Table of lattice parameter a and maximum zone-centre phonon frequency without LO shift, crystals of space group P-4m2

The following table contains the lattice parameter a and maximum zone-centre phonon frequency without LO shift of 20 crystals of space group P-4m2. All values are calculated, using SevenNet-l3i5+D3(BJ) in SevenNet.

| crystal | a (Å) | max. phonon at Γ, no LO shift (cm⁻¹) |
|---|---|---|
| AlInBi2 | 4.63 | 225.5 |
| Zr3HfS8 | 4.40 | 373.0 |
| HgCdSe2 | 4.36 | 182.1 |
| MgHgI4 | 4.33 | 271.3 |
| HgIF | 4.26 | 354.4 |
| Zr2NiPtGe2 | 4.23 | 237.2 |
| AlInAs2 | 4.17 | 338.9 |
| GaInAs2 | 4.17 | 223.9 |
| MgHgBr4 | 4.09 | 316.7 |
| AlInP2 | 4.00 | 407.1 |
| GaInP2 | 3.99 | 348.3 |
| YNbO4 | 3.59 | 654.5 |
| YTaO4 | 3.58 | 672.0 |
| SiPbS4 | 3.57 | 533.5 |
| LuNbO4 | 3.56 | 670.2 |
| LuTaO4 | 3.54 | 695.8 |
| SiSnS4 | 3.53 | 537.5 |
| HfGeO4 | 3.44 | 740.0 |
| SiGeS4 | 3.40 | 584.3 |
| InBN2 | 2.91 | 845.1 |

The maximum zone-centre phonon frequency without LO shift ranges from 182.1 cm⁻¹ for HgCdSe2 to 845.1 cm⁻¹ for InBN2. There is a general tendency for the lattice parameter a to be smaller in crystals whose maximum zone-centre phonon frequency without LO shift is higher. Comparing Zr3HfS8 with GaInAs2 gives a counterexample. The maximum zone-centre phonon frequency without LO shift is higher for Zr3HfS8 (373.0 cm⁻¹ against 223.9 cm⁻¹), while the lattice parameter a is larger (4.40 Å against 4.17 Å).